The table lists the surface energy and mean nearest-neighbour distance of 11 films that contain nickel, calculated at the SevenNet-0 level with SevenNet.

```
crystal,crystal structure,film,surface energy (J/m²),mean nearest-neighbour distance (Å)
NiPtSi2(010),Pmc2_1,5.7 Å,1.6,2.3285
NiPtSi(100),I-4m2,5.8 Å,1.4,2.3622
NiPdSiGe(010),Pmc2_1,11.8 Å,1.4,2.3791
CoNi(10-10),R-3m,4.9 Å,2.3,2.4331
Co4Ni(001),Immm,18.3 Å,2.2,2.4548
TiGaNi(10-10),P-62m,17.4 Å,1.7,2.4809
Co2Ni(0001),CdI2 type,18.0 Å,1.8,2.4814
HfNi3(0001),R-3m,12.7 Å,1.8,2.5389
ZrAlNi(10-10),P-62m,6.0 Å,1.8,2.5454
ZrNi(001),Cmcm,4.0 Å,1.6,2.5642
Ni2AuSn(110),Heusler,6.5 Å,1.0,2.6070
```

Among the crystals considered, CoNi(10-10) has the highest surface energy (2.3 J/m²), while Ni2AuSn(110) has the lowest (1.0 J/m²). No consistent trend connects the surface energy with the mean nearest-neighbour distance in the present data. The 3 crystals that contain cobalt have a mean surface energy of 2.1 J/m², compared with 1.5 J/m² for the remaining entries.